**Films with (11-20) faces: ionisation energy, minimum direct gap and electron affinity**

For 11 films with (11-20) faces, ionisation energy, minimum direct gap and electron affinity were calculated with GPAW 26.7.0 at the HSE06@PBE level, and the results are collected below. All structures come from an earlier relaxation with PBEsol.

| crystal | crystal structure | film | ionisation energy (eV) | minimum direct gap (eV) | electron affinity (eV) |
|---|---|---|---|---|---|
| BeO(11-20) | wurtzite | 10.8 Å | 8.666 | 7.649 | 1.017 |
| Si(11-20) | P6_3/mmc | 5.7 Å, H-capped | 5.633 | 3.070 | 2.742 |
| CdPbSeS(11-20) | R3m | 6.1 Å | 5.636 | 2.826 | 2.905 |
| Mg3P2(11-20) | P-3m1 | 8.3 Å | 4.750 | 1.618 | 3.132 |
| GaAlN2(11-20) | P3m1 | 4.7 Å | 6.332 | 2.823 | 3.510 |
| Al2AsP(11-20) | P3m1 | 7.9 Å | 6.085 | 2.456 | 3.629 |
| Cd2TeSe(11-20) | R3m | 6.7 Å | 5.861 | 2.165 | 3.696 |
| InAlSb2(11-20) | P3m1 | 11.2 Å | 5.045 | 1.690 | 3.713 |
| GaAlAs2(11-20) | R3m | 12.0 Å | 5.496 | 1.927 | 3.944 |
| AlGaO3(11-20) | R-3 | 9.8 Å | 8.397 | 4.080 | 4.317 |
| Li2NbBiO6(11-20) | R-3 | 7.8 Å | 8.348 | 2.555 | 5.796 |

For minimum direct gap, the range runs from 1.618 eV for Mg3P2(11-20) up to 7.649 eV for BeO(11-20). Where the minimum direct gap is larger, the ionisation energy is usually higher too. Against this trend, Si(11-20) has a larger minimum direct gap than Al2AsP(11-20) (3.070 eV and 2.456 eV), but its ionisation energy of 5.633 eV is lower than the 6.085 eV of Al2AsP(11-20). The 3 crystals that contain oxygen have a mean minimum direct gap of 4.761 eV, and the others one of 2.322 eV.